Using VASP 6.6.1 with PBE, the density of states near the Fermi level and substitution energy were calculated for 10 cadmium-doped crystals. The table below shows what came out.

```
crystal   crystal structure                      defect  DOS within 0.4 eV of the Fermi level (states/eV per atom)  substitution energy (eV)
Li2AuP             P6_3/mmc  Cd-doped, cell of 32 atoms                                                      0.135                      2.08
CaPd2           cubic Laves  Cd-doped, cell of 24 atoms                                                      0.498                      0.28
TiAl6Pt2             I4/mmm  Cd-doped, cell of 36 atoms                                                      0.604                      1.41
AlInSbP                P3m1  Cd-doped, cell of 36 atoms                                                      0.132                     −0.03
Al3Pt2                P-3m1  Cd-doped, cell of 30 atoms                                                      0.218                      1.64
AgSe            zinc blende  Cd-doped, cell of 32 atoms                                                      0.830                     −1.22
GaInSbP                 R3m  Cd-doped, cell of 28 atoms                                                      0.153                     −0.26
AlGaFeCo               P4mm  Cd-doped, cell of 32 atoms                                                      0.810                      2.01
Ga3Sb2As               P3m1  Cd-doped, cell of 24 atoms                                                      0.133                      0.73
LiAg2                 P-3m1  Cd-doped, cell of 27 atoms                                                      0.270                      0.02
```

The density of states near the Fermi level spans a range from 0.132 states/eV per atom for Cd-doped AlInSbP up to 0.830 states/eV per atom for Cd-doped AgSe. These are the lowest and highest values in the table. If we compare the substitution energy with the density of states near the Fermi level, no clear pattern appears. Knowing one of them here does not tell us much about the other. We can split the table into two groups. The 3 crystals that contain antimony have an average density of states near the Fermi level of 0.139 states/eV per atom, and the other crystals average 0.481 states/eV per atom. All defects in this section are neutral. Their energies refer to atoms being exchanged with the pure elements.